This report covers 13 crystals that contain copper. Their net spin moment per atom and density were obtained from PBEsol calculations carried out in VASP and are given in the following table.

| crystal | structure | net moment per atom (μB) | density (g/cm³) |
|---|---|---|---|
| ZnCuF4 | Cmmm | 0.167 | 5.0 |
| Cu2SiO4 | spinel | 0.286 | 5.5 |
| FeCuSi2 | Pmn2_1 | 0.230 | 6.0 |
| FeCuPt2F12 | P-1 | 0.312 | 6.0 |
| AlCuSn2O6 | Pmm2 | 0.012 | 6.1 |
| Ni3Cu2SbO8 | R-3m | 0.214 | 6.4 |
| Fe2CoCu | Cmcm | 1.660 | 8.8 |
| CoNi2Cu3 | P3m1 | 0.374 | 9.4 |
| Co5NiCu2 | P2/m | 1.050 | 9.4 |
| CoCuMo2 | P3m1 | 0.159 | 9.8 |
| CoCuPdSn | Pmm2 | 0.241 | 10.3 |
| NiCuIr | P3m1 | 0.181 | 14.2 |
| Fe2Co3Cu2Pt7 | P4mm | 0.980 | 16.0 |

Of the crystals in the table, Fe2Co3Cu2Pt7 has the highest density, at 16.0 g/cm³, and ZnCuF4 the lowest, at 5.0 g/cm³. A comparison of density and net spin moment per atom across the table reveals no clear trend. The 6 crystals that contain cobalt have a mean density of 10.6 g/cm³, compared with 7.0 g/cm³ for the others.